Exercise on crystals of space group P2_1 that contain nitrogen: lattice parameter c and mean nearest-neighbour distance

For this exercise we calculated the lattice parameter c and mean nearest-neighbour distance of 6 crystals of space group P2_1 that contain nitrogen with PET-MAD-S 1.6, using UPET, and collected the results in the table. No calculation is behind the mean atomic mass. The formula of each crystal determines it.

| crystal | mean atomic mass (u) | c (Å) | mean nearest-neighbour distance (Å) |
|---|---|---|---|
| ZrHfTi2N2 | 65.58 | 6.279 | 2.1408 |
| GeCN2O | 25.73 | 4.965 | 1.5101 |
| Pt2AsN3 | 84.52 | 5.856 | 1.7228 |
| Pt2BiN3 | 106.86 | 6.421 | 1.8021 |
| Pt2PN3 | 77.19 | 5.093 | 1.7288 |
| AlGaIn2N4 | 47.80 | 6.748 | 1.9626 |

The lattice parameter c is largest for AlGaIn2N4, at 6.748 Å, and smallest for GeCN2O, at 4.965 Å. Compare the lattice parameter c with the mean nearest-neighbour distance: where one is larger, the other is usually larger too. The tendency does not hold for Pt2AsN3 and Pt2PN3. The lattice parameter c of Pt2AsN3 is larger, 5.856 Å against 5.093 Å, but its mean nearest-neighbour distance, 1.7228 Å, is smaller than that of Pt2PN3, 1.7288 Å.